The table covers 9 point defects in crystals that contain zinc. Its columns give the outward shift of the neighbours and maximum shift of a host atom, computed with PET-OMat-S+D3(BJ) in UPET 0.3.1.

| crystal | crystal structure | defect | mean outward shift of neighbours (Å) | max. shift of a host atom (Å) |
|---|---|---|---|---|
| ZnTe | P6_3mc | Te vacancy (site 2 of 2), cell of 31 atoms | -0.164 | 1.07 |
| Zn6TeSeS4 | P3m1 | Te-on-Zn antisite (site 4 of 6), cell of 36 atoms | 0.328 | 0.40 |
| ZnAl4CdO8 | F-43m | Cd-on-Al antisite, cell of 28 atoms | 0.244 | 0.33 |
| MgZnCd3Te5 | R3m | Zn-on-Cd antisite (site 1 of 3), cell of 30 atoms | -0.145 | 0.18 |
| KLaZnH6 | P3m1 | K vacancy, cell of 53 atoms | -0.009 | 0.13 |
| ZnAl2O4 | spinel | Zn-on-Al antisite, cell of 28 atoms | 0.112 | 0.13 |
| ZnS | zinc blende | Zn-on-S antisite, cell of 32 atoms | 0.131 | 0.13 |
| MnZnTe2 | P-4m2 | Mn-on-Zn antisite, cell of 32 atoms | 0.051 | 0.05 |
| MgZnCl4 | P2/m | Mg-on-Zn antisite, cell of 24 atoms | 0.021 | 0.02 |

- There is no clear link between outward shift of the neighbours and maximum shift of a host atom in this table.
- Split the table in two. The 4 crystals that contain tellurium have a mean maximum shift of a host atom of 0.43 Å. The others have a mean of 0.15 Å.
- The maximum shift of a host atom ranges from 0.02 Å for the Mg-on-Zn antisite in MgZnCl4 to 1.07 Å for the Te vacancy in ZnTe.